Calculated with PBEsol+D3(BJ) in GPAW 26.7.0, the band gaps of 12 crystals that contain chlorine are collected in the table below. The crystal structures had been relaxed with PBE before these calculations. Unlike the other columns, the mean atomic mass comes from the formula rather than from the calculations.

| crystal | structure | mean atomic mass (u) | band gap (eV) |
|---|---|---|---|
| Cs2AgAuI3Cl3 | Amm2 | 106 | 0.70 |
| Cs2AgAuI3Cl3 | Fmm2 | 106 | 0.89 |
| Ag2ICl | R-3m | 95 | 0.47 |
| Cs6Cl4O | R-3c | 87 | 1.96 |
| Cd2AsCl | P3m1 | 84 | 0.00 |
| Cu2ICl | R-3m | 72 | 0.00 |
| Na2Ag2BrCl3 | Pmm2 | 56 | 2.00 |
| LiCuCl2 | P3m1 | 35 | 0.97 |
| Na4BrCl3 | I4/mmm | 35 | 4.52 |
| RbClO3 | R3m | 34 | 5.42 |
| Li8H6BrClO6 | Pm | 12 | 4.47 |
| Li4H3ClO3 | P2_1/m | 10 | 4.55 |

- Taken over the whole table, a lower mean atomic mass is mostly found together with a larger band gap.
- With a band gap of 0.89 eV, Cs2AgAuI3Cl3 (Fmm2) exceeds Cd2AsCl (0.00 eV) in this respect, yet the mean atomic mass of Cs2AgAuI3Cl3 (Fmm2), 106 u, is higher than that of Cd2AsCl, 84 u.
- On average, the band gap is 4.10 eV for the 4 crystals that contain oxygen and 1.19 eV for the rest.